## Crystals of three elements: calculated elastic constant C44, Poisson's ratio and density

Listed are 15 crystals of three elements with their elastic constant C44, Poisson's ratio and density, as calculated by MACE-MPA-0 in MACE. The column of mean atomic mass is derived from the chemical formula alone.

| crystal | C44 (GPa) | Poisson's ratio | density (g/cm³) | mean atomic mass (u) |
|---|---|---|---|---|
| TiVC2 (P4/mmm) | 157 | 0.242 | 5.4 | 31 |
| Cr3AlN (Pm-3m) | 52 | 0.352 | 5.8 | 39 |
| MgCo3C (Pm-3m) | 67 | 0.295 | 6.6 | 43 |
| LaAl2C (P6_222) | 18 | 0.425 | 4.9 | 51 |
| BaTiS3 (cubic perovskite) | 32 | 0.283 | 4.2 | 56 |
| HfZnO3 (R-3c) | 92 | 0.299 | 8.0 | 58 |
| NbMoN (P3m1) | 15 | 0.440 | 8.9 | 68 |
| Cu3AuO2 (R-3m) | 2 | 0.475 | 8.1 | 70 |
| AlInSe3 (R-3c) | 14 | 0.393 | 5.4 | 76 |
| Sr5TeSe4 (I4/m) | 21 | 0.226 | 4.5 | 88 |
| ScAlAu (half-Heusler) | 21 | 0.360 | 7.0 | 90 |
| ScPdSb (half-Heusler) | 46 | 0.337 | 7.0 | 91 |
| KPbBr3 (cubic perovskite) | 3 | 0.346 | 3.8 | 97 |
| YZnPt (I4mm) | 6 | 0.404 | 9.8 | 116 |
| TmInAg2 (Heusler) | 45 | 0.340 | 9.9 | 125 |

Crystals with a higher elastic constant C44 tend to have a lower Poisson's ratio, though not without exceptions. An exception is seen for Cr3AlN and Sr5TeSe4: Cr3AlN has the higher elastic constant C44 of the two (52 GPa against 21 GPa), yet its Poisson's ratio is higher (0.352 against 0.226). If the table is divided, the 3 crystals that contain carbon give a mean elastic constant C44 of 81 GPa, and the others give 29 GPa.